For 11 films with (100) faces I calculated surface energy and mean nearest-neighbour distance with PET-OMAD-S. The runs were done in UPET, and the results are in the table.

```json
[
  {"crystal": "Ca2Au2Pb(100)", "crystal structure": "P4/mbm", "film": "3.9 Å", "surface energy (J/m²)": 0.828, "mean nearest-neighbour distance (Å)": 2.93},
  {"crystal": "Rh2Sn(100)", "crystal structure": "Pnma", "film": "11.0 Å", "surface energy (J/m²)": 1.732, "mean nearest-neighbour distance (Å)": 2.60},
  {"crystal": "W3Si5Ge(100)", "crystal structure": "Fmm2", "film": "4.6 Å", "surface energy (J/m²)": 2.160, "mean nearest-neighbour distance (Å)": 2.53},
  {"crystal": "AlIn2As3(100)", "crystal structure": "I-4m2", "film": "4.2 Å", "surface energy (J/m²)": 0.526, "mean nearest-neighbour distance (Å)": 2.52},
  {"crystal": "ZrTiSi2(100)", "crystal structure": "Pmn2_1", "film": "7.5 Å", "surface energy (J/m²)": 2.041, "mean nearest-neighbour distance (Å)": 2.50},
  {"crystal": "TiSe(100)", "crystal structure": "Pnma", "film": "9.6 Å", "surface energy (J/m²)": 1.460, "mean nearest-neighbour distance (Å)": 2.49},
  {"crystal": "Pt2SiGe(100)", "crystal structure": "Pmma", "film": "9.9 Å", "surface energy (J/m²)": 0.702, "mean nearest-neighbour distance (Å)": 2.45},
  {"crystal": "MgZnO2(100)", "crystal structure": "Pmn2_1", "film": "8.3 Å", "surface energy (J/m²)": 1.248, "mean nearest-neighbour distance (Å)": 1.92},
  {"crystal": "Al2O3(100)", "crystal structure": "C2/m", "film": "22.9 Å", "surface energy (J/m²)": 0.732, "mean nearest-neighbour distance (Å)": 1.79},
  {"crystal": "SiGeO4(100)", "crystal structure": "Pmn2_1", "film": "4.2 Å", "surface energy (J/m²)": 2.307, "mean nearest-neighbour distance (Å)": 1.69},
  {"crystal": "SiO2(100)", "crystal structure": "C222_1", "film": "13.1 Å", "surface energy (J/m²)": 1.791, "mean nearest-neighbour distance (Å)": 1.59}
]
```

In this set, surface energy does not follow mean nearest-neighbour distance in any clear way. Mean nearest-neighbour distance ranges from 1.59 Å for SiO2(100) to 2.93 Å for Ca2Au2Pb(100).